### Band gap, electron affinity and ionisation energy across sheets that contain selenium

For this table we took 8 sheets that contain selenium and ran PBE+D3(BJ) calculations in SIESTA to get their band gap, electron affinity and ionisation energy.

```
crystal               form  band gap (eV)  electron affinity (eV)  ionisation energy (eV)
Ga2SeS        single layer          2.287                    3.54                     5.9
GeAsSe        single layer          2.005                    3.60                     5.6
Al2SeS        single layer          2.065                    3.88                     5.9
InSe              4 layers          1.310                    4.01                     5.3
Sb4Te4SeS     single layer          0.765                    4.13                     4.9
GaIn2Se3          2 layers          1.202                    4.36                     5.6
Bi2Sb4Te7Se2      2 layers          0.442                    4.37                     4.8
SnSe2             2 layers          0.674                    5.30                     6.0
```

Ga2SeS stood out with the largest band gap of the set, 2.287 eV, and Bi2Sb4Te7Se2 with the smallest band gap, 0.442 eV. On the whole, band gap and electron affinity pulled in opposite directions here. Where the band gap was larger, the electron affinity was mostly smaller. One exception was Al2SeS against GeAsSe. Al2SeS had the larger band gap (2.065 eV against 2.005 eV), yet its electron affinity was larger, 3.88 eV against 3.60 eV.